## The effective electron mass and density of crystals that contain oxygen

The table lists the effective electron mass and density of 11 crystals that contain oxygen, calculated with PBE in VASP.

| crystal | structure | electron mass (mₑ) | density (g/cm³) |
|---|---|---|---|
| HfTiO4 | Pc | 2.08 | 7.292 |
| Ta3NbN4O4 | Cm | 1.43 | 7.615 |
| Li2NbAsO6 | R3 | 1.07 | 4.317 |
| Zr2HfSnO8 | P-42m | 0.85 | 7.375 |
| KNa2Nb3O9 | P3m1 | 0.83 | 4.342 |
| HfO2 | I4_1/amd | 0.62 | 8.238 |
| Na2TeO4 | Fddd | 0.52 | 3.474 |
| LuScGe2O7 | C2 | 0.46 | 5.441 |
| AlInSi2O7 | C2/m | 0.45 | 4.226 |
| HfGeO4 | P2_1/c | 0.41 | 7.798 |
| GeSnO4 | P2/c | 0.17 | 6.484 |

At the extremes of density stand HfO2 with 8.238 g/cm³ and Na2TeO4 with 3.474 g/cm³. The density does not follow the effective electron mass in any clear way here.

Such calculations leave open whether each crystal here can actually be made, and a few are known only on paper.